The table holds calculated surface energy and mean nearest-neighbour distance. It covers 10 films that contain magnesium. The calculations used SevenNet-0 in SevenNet.

| crystal | crystal structure | film | surface energy (J/m²) | mean nearest-neighbour distance (Å) |
|---|---|---|---|---|
| Mg3Zn2O5(100) | C2/m | 4.3 Å | 2.20 | 1.8926 |
| Mg2MnB6(001) | C2/m | 12.3 Å | 1.62 | 1.8899 |
| MgSnN2(11-20) | P-6m2 | 7.5 Å | 1.15 | 2.1178 |
| MgZn3O4(11-20) | R3m | 8.1 Å | 1.00 | 1.9440 |
| MgZn2O3(010) | Imm2 | 4.8 Å | 0.92 | 1.9102 |
| Mg5ZnO6(010) | Cmmm | 19.0 Å | 0.83 | 2.1171 |
| MgZnNF(11-20) | P-6m2 | 7.0 Å | 0.63 | 1.9440 |
| MgSnAs2(110) | I-42d | 8.6 Å | 0.47 | 2.6185 |
| MgZn3S4(100) | Pmn2_1 | 3.8 Å | 0.36 | 2.2870 |
| Mg2ZnCdS4(11-20) | R-3m | 3.7 Å | 0.20 | 2.3635 |

There is a negative tendency. Where the surface energy is higher, the mean nearest-neighbour distance is mostly smaller. Not every pair fits. For MgSnN2(11-20) the surface energy is 1.15 J/m² and the mean nearest-neighbour distance is 2.1178 Å. For MgZnNF(11-20) they are 0.63 J/m² and 1.9440 Å. The mean nearest-neighbour distance of MgSnN2(11-20) is larger, although its surface energy is higher. The surface energy is highest for Mg3Zn2O5(100), 2.20 J/m², and lowest for Mg2ZnCdS4(11-20), 0.20 J/m².